# Films with (0001) faces: minimum direct gap and ionisation energy

Values of minimum direct gap and ionisation energy for 8 films with (0001) faces. They were calculated in GPAW 26.7.0 with PW91. Geometries were not relaxed here. They were taken from a relaxation with PBE.

```
crystal           crystal structure                    film  minimum direct gap (eV)  ionisation energy (eV)
Al2O3(0001)                    R-3c                   6.6 Å                      4.9                    6.91
Si15Sb2N18(0001)                  –  7 Å, Sb at the surface                      1.5                    5.26
Y2O3(0001)                     R-3c                   5.1 Å                      2.3                    3.41
Si15As2N18(0001)                  –  7 Å, As at the surface                      1.3                    5.38
Ga2O3(0001)                    R-3c                   6.8 Å                      3.0                    7.18
Si15P2N18(0001)                   –   7 Å, P at the surface                      1.7                    5.84
Si3N4(0001)                  P6_3/m                   5.9 Å                      2.3                    6.20
SiO2(0001)                   P3_121                   5.5 Å                      3.7                    8.08
```

There is a tendency here. Crystals with a higher ionisation energy usually have a larger minimum direct gap. An example that breaks the trend is Si15As2N18(0001), whose ionisation energy of 5.38 eV is higher than the 3.41 eV of Y2O3(0001), but whose minimum direct gap of 1.3 eV is smaller than the 2.3 eV of Y2O3(0001). For ionisation energy, the top value is 8.08 eV, for SiO2(0001). The bottom value is 3.41 eV, for Y2O3(0001).